For 9 films with (010) faces, surface energy and mean nearest-neighbour distance were calculated with PET-MAD-S 1.6, using UPET 0.3.1.

| crystal | crystal structure | film | surface energy (J/m²) | mean nearest-neighbour distance (Å) |
|---|---|---|---|---|
| K2Au2GeSe4(010) | Fddd | 10.5 Å | 0.2 | 2.5916 |
| Mg2Cd3Te3Se2(010) | Cm | 8.9 Å | 0.4 | 2.6377 |
| AlGaInBSb4(010) | Cm | 8.5 Å | 0.4 | 2.4845 |
| Pb3TeSe2(010) | C2/m | 6.7 Å | 0.5 | 2.9741 |
| Al2GaIn2As5(010) | Cm | 4.2 Å | 0.6 | 2.4411 |
| AlGaIn2P4(010) | Cm | 6.0 Å | 0.9 | 2.3893 |
| LiC(010) | Immm | 16.9 Å | 1.0 | 1.7212 |
| PtSi(010) | Pnma | 9.0 Å | 1.6 | 2.3819 |
| HfTi3N2(010) | Amm2 | 3.5 Å | 2.4 | 2.0656 |

Crystals with a larger mean nearest-neighbour distance mostly have a lower surface energy. The trend fails for Pb3TeSe2(010) against K2Au2GeSe4(010). Mean nearest-neighbour distance: 2.9741 Å and 2.5916 Å. Surface energy: 0.5 J/m² and 0.2 J/m². So Pb3TeSe2(010) has the larger mean nearest-neighbour distance, yet its surface energy is higher. Mean surface energy: 0.4 J/m² for the 3 crystals that contain selenium, 1.1 J/m² for the rest.